We used SevenNet with SevenNet-l3i5 to calculate the change in volume per atom, substitution energy and distance to the site's neighbours of 10 point defects in crystals that contain tellurium. The table shows what came out.

```
crystal,crystal structure,defect,change in volume (%),substitution energy (eV),mean distance to neighbours (Å)
AlCuTe2,I-42d,"Mg-doped, cell of 32 atoms",1.1,-0.416,2.7649
MnCdTe2,Cmmm,"I-doped, cell of 32 atoms",2.2,-0.250,3.1720
ThBaTe4,C2/m,"I-doped, cell of 36 atoms",0.8,-0.147,3.3092
Te,P3_121,"I-doped, cell of 27 atoms",1.7,-0.146,3.1717
Mg2Cd3Te5,R3m,"Al-doped, cell of 30 atoms",-1.3,0.202,2.6726
ZnHg4Te5,R3m,"Sb-doped, cell of 30 atoms",-0.5,0.314,2.7698
AlAgTe2,I-42d,"P-doped, cell of 32 atoms",-2.3,0.546,2.4118
GaTe,NiAs type,"Si-doped, cell of 36 atoms",-0.2,0.865,2.9013
PbTe,rock salt,"As-doped, cell of 32 atoms",-1.3,0.903,3.1430
CdHgTeSe,R3m,"As-doped, cell of 28 atoms",-0.3,1.007,2.6311
```

In general, the change in volume per atom goes down as the substitution energy goes up, although not in every case. One case that goes against this is Si-doped GaTe compared with Al-doped Mg2Cd3Te5. With a substitution energy of 0.865 eV against 0.202 eV, Si-doped GaTe has the higher substitution energy, but its change in volume per atom of -0.2 % is larger than the -1.3 % of Al-doped Mg2Cd3Te5.

We consider neutral defects only, with energies taken relative to the pure elements as the source and sink of atoms.